## Summary: formation energy and band gap of crystals of space group R3m

The table lists the formation energy and band gap of 10 crystals of space group R3m, which I calculated with PBE in Quantum ESPRESSO 7.5. The mean atomic mass requires no calculation beyond the formula itself.

| crystal | formation energy (eV/atom) | mean atomic mass (u) | band gap (eV) |
|---|---|---|---|
| SiSn3 | 0.119 | 96.05 | 0.0 |
| Al2B3P5 | -0.231 | 24.13 | 0.4 |
| Sc4GaN5 | -1.357 | 31.96 | 2.4 |
| Cd7Se2S5 | -0.630 | 78.94 | 0.5 |
| Si4Ge5Sn | 0.067 | 59.42 | 0.0 |
| Al2NiAg | -0.075 | 55.13 | 0.0 |
| Mg2Zn3Cd2Te7 | -0.571 | 97.34 | 0.8 |
| GeSn6Pb9 | 0.180 | 165.61 | 0.0 |
| Ga3In4As7 | -0.260 | 85.21 | 0.0 |
| Zn3AlInO6 | -1.796 | 39.45 | 1.3 |

Crystals with a higher formation energy mostly have a smaller band gap. An exception to this tendency: Al2B3P5 has a formation energy of -0.231 eV/atom, above the -0.260 eV/atom of Ga3In4As7, but its band gap (0.4 eV) is larger than that of Ga3In4As7 (0.0 eV). Split by whether they contain tin, the crystals give mean band gaps of 0.0 eV (the 3 that do) and 0.8 eV (the rest).

The band gaps here come from PBE, which usually gives values smaller than measured ones.